### Crystals that contain tin: transverse speed of sound and density

The table lists the transverse speed of sound and density of 8 crystals that contain tin, calculated with PET-MAD-S 1.6 in UPET 0.3.1.

```
crystal	transverse speed of sound (km/s)	density (g/cm³)
TiWSn4 (Fdd2)	2.3	9.2
AuPdSn8 (C222)	1.5	8.4
GeSn4C3 (P-43m)	2.8	6.4
GeSn2Te2Se (P3m1)	1.7	6.0
Ge2Sn3C (Cm)	2.4	5.9
SiGe3Sn2 (Imm2)	2.5	5.1
SiSn (P3m1)	2.6	4.5
Si5GeSnC5 (Pm)	5.4	4.3
```

At the two ends of the transverse speed of sound range are Si5GeSnC5, with 5.4 km/s, and AuPdSn8, with 1.5 km/s. The transverse speed of sound and the density tend to move in opposite directions: where the transverse speed of sound is higher, the density is usually lower. GeSn4C3 goes against this tendency. Its transverse speed of sound is higher than that of Ge2Sn3C (2.8 km/s against 2.4 km/s), yet its density is higher (6.4 g/cm³ against 5.9 g/cm³).